The table below lists the mean nearest-neighbour distance and band gap of 7 crystals of space group P6_222, as calculated with r2SCAN in GPAW.

```
crystal,mean nearest-neighbour distance (Å),band gap (eV)
Mg2Pt,2.7268,0.000
NbGe2,2.6662,0.000
TaSi2,2.5702,0.000
MoSi2,2.5584,0.157
CrSi2,2.4565,0.571
TiO2,1.8106,3.903
BeF2,1.5577,8.949
```

Within this set, the largest mean nearest-neighbour distance belongs to Mg2Pt (2.7268 Å), while the smallest mean nearest-neighbour distance is found for BeF2 (1.5577 Å). The table shows a broad inverse tendency: where the mean nearest-neighbour distance is larger, the band gap is usually smaller.